The following table gathers calculated band gaps for 13 crystals that contain oxygen. The calculations were performed in Quantum ESPRESSO 7.5 at the PBE level. Before these calculations, the structures were relaxed using PBEsol. The column giving the mean atomic mass is derived from the formula, not from the calculations.

```
crystal      structure  band gap (eV)  mean atomic mass (u)
Hf2CO6            C222           4.43                 51.66
Sc2O3             C2/m           3.57                 27.58
ScAl2Ga5O12         R3           3.57                 31.98
SrMgZrHfO6        Pmm2           2.96                 47.76
Ba2HfTiO6         P4mm           2.53                 59.70
NaNO2             Imm2           2.44                 17.25
AuAsP2O7            C2           2.06                 40.53
TaAgO3            R-3c           1.85                 67.36
In2O3             Pnma           0.39                 55.53
NiO           P4_2/mmc           0.00                 37.35
Zn2NiO3           Imm2           0.00                 39.57
NbMo3O8           C2/m           0.00                 42.40
KOs2O6           Fd-3m           0.00                 57.28
```

One looks in vain here for a systematic link between the band gap and the mean atomic mass. The 3 crystals that contain hafnium have a mean band gap of 3.31 eV, the remainder one of 1.39 eV.